**Calculated shear modulus and longitudinal speed of sound of crystals that contain platinum**

The shear modulus and longitudinal speed of sound of 13 crystals that contain platinum are collected here. Each value is the result of a calculation with PET-OMat-S in UPET.

```
crystal                 shear modulus (GPa)  longitudinal speed of sound (km/s)
Fe2Co3Ni2Pt (Pmmm)                    90.87                                 5.3
TiTaPtRu (Pmmm)                       73.85                                 4.8
ZnAlPdPt5 (I2_12_12_1)                60.71                                 4.1
Co2PdPt (Cmmm)                        88.33                                 4.6
Co2NiPtGe4 (Pm)                       57.52                                 4.8
Pd5PtGe3 (Amm2)                       36.31                                 4.2
Pt2Bi3P (P2_1)                        25.40                                 3.2
Rb2PtCl6 (Fm-3m)                       7.33                                 2.5
Ta8Ni3Pt (I4/m)                       78.74                                 4.5
AlPt (P2_13)                          73.62                                 4.8
PdPtSi (Pm)                           48.55                                 4.5
CoCuPdPt (Pmmm)                       61.72                                 4.3
PtSn2 (fluorite)                       4.79                                 3.1
```

The longitudinal speed of sound ranges from 2.5 km/s for Rb2PtCl6 to 5.3 km/s for Fe2Co3Ni2Pt. As a rule here, the longitudinal speed of sound is higher in crystals whose shear modulus is higher. Compare Ta8Ni3Pt with Co2NiPtGe4. With 78.74 GPa against 57.52 GPa, Ta8Ni3Pt has the higher shear modulus. Its longitudinal speed of sound, however, is lower, at 4.5 km/s against 4.8 km/s.